The following table contains the band gap and mean nearest-neighbour distance of 11 films that contain gallium. All values are calculated, using PBE in the unnamed code.

```
crystal	crystal structure	film	band gap (eV)	mean nearest-neighbour distance (Å)
Al3Ga2(010)	C2/m	8.8 Å	0.000	2.7765
GaAg2Sn(11-20)	P-6m2	9.7 Å	0.000	2.7317
GaInSb2(11-20)	R3m	9.1 Å	0.622	2.7292
GaAlSb2(11-20)	R3m	11.0 Å	0.599	2.6769
YTaGa6(100)	I4mm	4.0 Å	0.000	2.6224
La2AlGa3Ni2(100)	Cmmm	8.5 Å	0.000	2.5949
GaPt(001)	P2_13	5.0 Å	0.000	2.5260
Al3Ga3Sb2As4(010)	Cm	12.5 Å	0.653	2.5125
Al4Ga6Sb5P5(11-20)	–	9 Å, P at the surface	0.493	2.4802
BaCaGa4P4(11-20)	P-3m1	5.9 Å	0.000	2.4775
Ga6Sb3AsP2(10-10)	P31m	6.2 Å	0.488	2.4544
```

The mean nearest-neighbour distance ranges from 2.4544 Å for Ga6Sb3AsP2(10-10) to 2.7765 Å for Al3Ga2(010). The table does not suggest any clear connection between the mean nearest-neighbour distance and the band gap.